### Crystals that contain titanium: net spin moments per atom

We calculated the net spin moments per atom of 13 crystals that contain titanium with HSE06, using the unnamed code, and the results are listed below. The geometries come from an earlier relaxation with PBEsol. We list the mean atomic mass for reference. It is obtained from the formula alone.

```
crystal	structure	mean atomic mass (u)	net moment per atom (μB)
TiNbGe2O8	C222	34.50	0.08
Sr3ZrTiRuO9	P3m1	43.13	0.13
HfTiV2O8	P1	38.02	0.17
TiTaO4	P-4m2	48.80	0.17
Ti2Co	I4/mmm	51.56	0.18
TiAlO3	R3c	24.57	0.20
TiVO3	R3c	29.36	0.20
TiZn2Ni2SiO8	Imm2	32.29	0.29
Ba2TiMnSe6	P-3m1	85.13	0.30
TiFeTe4	P2/m	102.35	0.39
Sr2TiFeO6	P4/mmm	37.49	0.40
TiFe2BiO6	R3	46.45	0.90
TiFe2O4	spinel	31.94	1.14
```

The largest net spin moment per atom in the table belongs to TiFe2O4 (1.14 μB). The smallest net spin moment per atom belongs to TiNbGe2O8 (0.08 μB). Knowing the mean atomic mass of one of these crystals tells you little about its net spin moment per atom. TiZn2Ni2SiO8 and TiFe2O4 almost match in mean atomic mass, at 32.29 u and 31.94 u, but differ clearly in net spin moment per atom, at 0.29 μB and 1.14 μB.